**Table of formation energy and volume per atom for crystals that contain lanthanum**

Below are the formation energy and volume per atom of 10 crystals that contain lanthanum. They were calculated, not measured. The method was PBEsol, and the program was the unnamed code. Unlike the other columns, the mean atomic mass is fixed by the formula.

```
crystal      structure  mean atomic mass (u)  formation energy (eV/atom)  volume per atom (Å³)
Ca2LaNbO6        Fm-3m                    41                       -2.78                  15.4
LaAl2AsO6          R32                    36                       -2.58                  10.3
Ca2LaRuO6          R-3                    42                       -2.43                  13.8
La2VFeS6         Fm-3m                    58                       -1.27                  18.7
La4Pt4Bi3Sb      P-43m                   174                       -1.05                  26.7
LaGa2Pd2        I4/mmm                    98                       -0.80                  19.2
LaPd3Pt2        P6/mmm                   141                       -0.61                  18.1
LaZnNi2Si         I4mm                    70                       -0.54                  16.4
LaMg2         P6_3/mmc                    63                       -0.09                  27.3
LaGdY10             Cm                    99                        0.01                  31.5
```

In most pairs of crystals, the one with the larger volume per atom also has the higher formation energy. An exception appears with La4Pt4Bi3Sb and LaZnNi2Si. With 26.7 Å³, La4Pt4Bi3Sb has the larger volume per atom, while LaZnNi2Si has 16.4 Å³. The formation energy of La4Pt4Bi3Sb, -1.05 eV/atom, is lower than the -0.54 eV/atom of LaZnNi2Si. Split the table into the 3 crystals that contain oxygen and the others. The mean formation energy is -2.60 eV/atom in the first group. It is -0.62 eV/atom in the second. These calculations do not show whether every crystal here can be made. Some of them exist only on paper.